For 12 crystals of space group P4/mmm, the Drude plasma energy and longitudinal speed of sound were calculated with PBEsol using VASP. The values are given below.

```
crystal   Drude plasma energy (eV)  longitudinal speed of sound (km/s)
Al2CoCu                      5.424                                6.57
FeNi                         6.400                                6.21
TaCo2Ru                      5.272                                5.96
Ti3Al2W                      2.852                                5.84
NiAgRu2                      6.460                                5.58
TaNbRu2                      5.778                                5.43
InCuPt2                      5.052                                4.33
InAuPd2                      3.930                                4.31
Y3Zn2Ag                      3.169                                4.24
HgPd                         6.622                                3.64
BaPd2Bi2                     4.289                                3.08
TlCd                         9.265                                2.11
```

No clear relation between longitudinal speed of sound and Drude plasma energy is seen in this table. In terms of longitudinal speed of sound, Al2CoCu comes out on top with 6.57 km/s, and TlCd at the bottom with 2.11 km/s.